Calculated maximum atomic spin moments for crystals of space group C2/m

I ran PBE+U calculations in GPAW on 13 crystals of space group C2/m, and the table below collects their maximum atomic spin moments. Structures had been relaxed with PBEsol prior to these runs. Mean atomic masses come from the chemical formulas and are not part of the computed results. Whether each crystal here can actually be made is beyond what these calculations show. Some exist only on paper.

| crystal | max. spin moment of an atom (μB) | mean atomic mass (u) |
|---|---|---|
| Li2FeSe3 | 3.6 | 51.1 |
| CrAgO2 | 2.8 | 48.0 |
| ScFe2BiO6 | 4.1 | 46.2 |
| MnCuO2 | 3.8 | 37.6 |
| FeNiO2 | 3.5 | 36.6 |
| Cr2CuO3 | 3.5 | 35.9 |
| ZrV3O8 | 1.1 | 31.0 |
| NaFeO2 | 4.2 | 27.7 |
| Li2FeS3 | 3.6 | 27.7 |
| Li3NbV3O8 | 2.0 | 26.3 |
| LiCrO2 | 2.8 | 22.7 |
| LiFeS2O8 | 4.3 | 21.2 |
| Li2FeO3 | 3.7 | 19.6 |

I find the largest maximum atomic spin moment for LiFeS2O8 (4.3 μB) and the smallest for ZrV3O8 (1.1 μB). I find no clear link between the maximum atomic spin moment and the mean atomic mass for these crystals. For the 7 entries that contain iron, the mean maximum atomic spin moment comes to 3.9 μB. For the others it is 2.7 μB.